Calculations with LDA (VWN) in FLEUR give the net spin moments per atom of 15 crystals that contain manganese. The table collects the results. Each structure had first been relaxed with a different method, PBEsol. The mean atomic mass in the table was not computed. It is fixed by the chemical formula.

| crystal | mean atomic mass (u) | net moment per atom (μB) |
|---|---|---|
| MnNi2Pd2Pt3 (Cmmm) | 121.30 | 0.608 |
| MnCoP4 (P2/m) | 39.63 | 0.000 |
| MnIr (P4/mmm) | 123.58 | 0.000 |
| Mn2FeCoNi12 (I4/mmm) | 58.06 | 1.098 |
| MnNi3 (Cu3Au type) | 57.75 | 1.046 |
| MnNi6Sn (P4/mmm) | 65.73 | 0.533 |
| MnCoPd6 (P4/mmm) | 94.05 | 0.925 |
| MnAgPtPb (F-43m) | 141.27 | 1.055 |
| MnF2 (rutile) | 30.98 | 1.667 |
| MnNi2Sb (Heusler) | 73.52 | 0.958 |
| MnSe (NiAs type) | 66.95 | 0.000 |
| MnFeNiPt (R3m) | 91.14 | 1.590 |
| MnCoAs2P2 (P2/m) | 54.28 | 0.120 |
| SrMnO3 (cubic perovskite) | 38.11 | 0.596 |
| MnCoPdPt (P4mm) | 103.84 | 1.580 |

No clear connection between the mean atomic mass and the net spin moment per atom can be seen here. On average, the net spin moment per atom is 1.208 μB for the 4 crystals that contain platinum, and 0.631 μB for the rest.